Below are 11 point defects in crystals that contain beryllium. For each, maximum shift of a host atom and defect formation energy were calculated with PET-MAD-S 1.6, using UPET.

| crystal | crystal structure | defect | max. shift of a host atom (Å) | defect formation energy (eV) |
|---|---|---|---|---|
| BeAu | P2_13 | Au vacancy, cell of 31 atoms | 0.1 | 1.33 |
| Be2Cd2TeS3 | P3m1 | S vacancy (next to 1 Be), cell of 31 atoms | 0.9 | 1.94 |
| BeSiN2 | I-42d | Si vacancy, cell of 31 atoms | 0.7 | 9.65 |
| HfBe2 | P6/mmm | N interstitial, cell of 37 atoms | 0.2 | −1.88 |
| BeCd3Se2S2 | Cmm2 | F interstitial, cell of 33 atoms | 2.0 | −2.74 |
| Be4CdCu | F-43m | Cu vacancy, cell of 23 atoms | 0.1 | 1.02 |
| Be2AlGaIr4 | R-3m | Be vacancy, cell of 31 atoms | 0.1 | 2.36 |
| Be | hcp | C interstitial, cell of 37 atoms | 0.1 | 3.19 |
| Ca2Be4As3P | Cm | P vacancy, cell of 49 atoms | 0.4 | 3.97 |
| LiBe2 | cubic Laves | Be vacancy, cell of 47 atoms | 0.0 | 1.32 |
| YTaBe2Si2 | P-3m1 | Be interstitial, cell of 25 atoms | 0.5 | 1.67 |

The maximum shift of a host atom varies without clear relation to the defect formation energy. 3 crystals contain cadmium. Their mean maximum shift of a host atom is 1.0 Å. For the others it is 0.3 Å. Conditions: neutral defects, with atoms exchanged with the pure elements.